Table of elastic constant C13, elastic constant C33 and Young's modulus: crystals that contain tellurium

Using GPAW 26.7.0, the elastic constant C13, elastic constant C33 and Young's modulus of 7 crystals that contain tellurium were calculated with PBE+D3(BJ). The results are set out in the table below.

\begin{tabular}{lrrr}
\hline
crystal & C13 (GPa) & C33 (GPa) & Young's modulus (GPa) \\
\hline
PtTeSe (P3m1) & 49.40 & 78 & 108.10 \\
Ni2TeSe (P4mm) & 31.18 & 80 & 80.03 \\
BiTe (P-3m1) & 29.27 & 53 & 61.59 \\
LaInTe3 (P3m1) & 24.49 & 37 & 29.17 \\
ZrSnTe4 (P-3m1) & 18.95 & 47 & 38.31 \\
LaAlTe3 (P3m1) & 18.35 & 42 & 35.84 \\
Ga2TeSe (P6\_3mc) & 11.02 & 38 & 43.88 \\
\hline
\end{tabular}

No crystal in the table exceeds PtTeSe in Young's modulus, which reaches 108.10 GPa there, and none falls below LaInTe3, at 29.17 GPa. Crystals with a higher Young's modulus mostly have a higher elastic constant C33 as well. Not every pair fits, however. For PtTeSe and Ni2TeSe the Young's modulus is 108.10 GPa and 80.03 GPa, and the elastic constant C33 is 78 GPa and 80 GPa, so the higher Young's modulus here goes with the lower elastic constant C33. The 3 crystals that contain selenium have a mean Young's modulus of 77.34 GPa, the others one of 41.23 GPa.